This table holds calculated values of the minimum optical phonon frequency, elastic constant C11, density and bulk modulus for 11 crystals that contain tungsten. The calculations were done in UPET 0.3.1 at the PET-OMAD-S level.

```
crystal                   min. optical phonon at Γ (cm⁻¹)  C11 (GPa)  density (g/cm³)  bulk modulus (GPa)
SrWSe4 (I4_1/a)                                      15.4         50              5.7               32.46
BaSrWMoO8 (I-4)                                      68.5        104              5.7               64.10
TaNb2WP4 (R3m)                                       74.7        244              8.8              177.32
Ti2TaW3 (P3m1)                                      112.7        278             14.3              198.35
TaW4Si9Ge (I4mm)                                     65.3        358             10.0              203.46
Ti3Al2W3C4 (P3m1)                                    54.7        361              9.2              202.51
CaWO3 (cubic perovskite)                            -89.3        393              7.4              207.64
WO2 (rutile)                                        143.6        395             10.9              284.99
Ti2WCN2 (P3m1)                                      119.7        458              9.1              273.65
Rh2W2C (R-3m)                                        82.9        462             15.2              285.90
TiTa4WC6 (P3m1)                                      60.5        496             13.3              299.57
```

Among these crystals, TiTa4WC6 has the highest bulk modulus, at 299.57 GPa, and SrWSe4 the lowest bulk modulus, at 32.46 GPa. Crystals with a higher bulk modulus mostly have a higher elastic constant C11 as well, although this is a tendency rather than a strict rule. An exception appears with TaW4Si9Ge and Ti3Al2W3C4. The elastic constant C11 of TaW4Si9Ge is lower (358 GPa, against 361 GPa for Ti3Al2W3C4), even though TaW4Si9Ge has the higher bulk modulus (203.46 GPa, against 202.51 GPa). The 4 crystals that contain carbon have a mean bulk modulus of 265.41 GPa, while the others have a mean of 166.90 GPa.

The negative values in the phonon table should not be read literally. They represent imaginary frequencies, which signal that this form of the structure is not stable.